This table collects calculated values for 6 films with (11-20) faces. The properties shown are ionisation energy, minimum direct gap and electron affinity, and every value comes from BEEF-vdW calculations in VASP 6.6.1. The atomic positions and cell shapes come from an earlier relaxation with HSE06.

```
crystal           crystal structure    film  ionisation energy (eV)  minimum direct gap (eV)  electron affinity (eV)
InHgPSe(11-20)                  R3m  12.6 Å                    5.56                     0.72                   4.837
La2MgHfO6(11-20)                R-3   5.7 Å                    5.80                     3.39                   2.539
KZnP(11-20)                P6_3/mmc   8.1 Å                    3.99                     1.24                   2.756
In4AsP3(11-20)                  R3m  10.5 Å                    5.36                     0.99                   4.365
AlBPN(11-20)                   P3m1   6.3 Å                    5.56                     2.03                   3.529
Mg3N2(11-20)                   R-3c  10.8 Å                    3.20                     0.49                   2.711
```

Comparing any two crystals in the table, the one with the higher ionisation energy will usually have the larger minimum direct gap too. This is a general pattern rather than a rule without exceptions. InHgPSe(11-20) does not follow this pattern. Its ionisation energy of 5.56 eV is higher than the 3.99 eV of KZnP(11-20), yet its minimum direct gap, 0.72 eV, is smaller than that of KZnP(11-20) (1.24 eV). Among these crystals, the minimum direct gap is largest for La2MgHfO6(11-20), where it reaches 3.39 eV. It is smallest for Mg3N2(11-20), at 0.49 eV.